## Formation energy and minimum direct gap across crystals of three elements

For 10 crystals of three elements the formation energy and minimum direct gap were computed with PBEsol, using VASP 6.6.1, and the results are listed below.

```
crystal   structure  formation energy (eV/atom)  minimum direct gap (eV)
GaInN2       Pmn2_1                      −0.280                    0.418
Al3GaSe6         R3                      −0.709                    0.786
Al2SbAs        C222                      −0.254                    1.045
RuTeSe       Pmn2_1                      −0.386                    1.119
AlCoO3          R-3                      −2.079                    1.178
WPbO5          Amm2                      −1.520                    1.291
Hf3Ge3N8        P-6                      −0.825                    1.582
Ge3SnO7          C2                      −1.573                    2.020
SnC2O6           C2                      −1.162                    3.237
NbAlO4         Pnc2                      −2.913                    3.334
```

The highest formation energy in the table belongs to Al2SbAs (−0.254 eV/atom), and the lowest to NbAlO4 (−2.913 eV/atom). In most cases, a crystal whose formation energy is higher has a minimum direct gap that is smaller.

An example that does not fit is SnC2O6 against AlCoO3: −1.162 eV/atom against −2.079 eV/atom in formation energy, but 3.237 eV against 1.178 eV in minimum direct gap, so the minimum direct gap of SnC2O6 is larger. Averaged over the 5 entries that contain oxygen, the formation energy is −1.849 eV/atom, compared with −0.491 eV/atom for the remaining ones.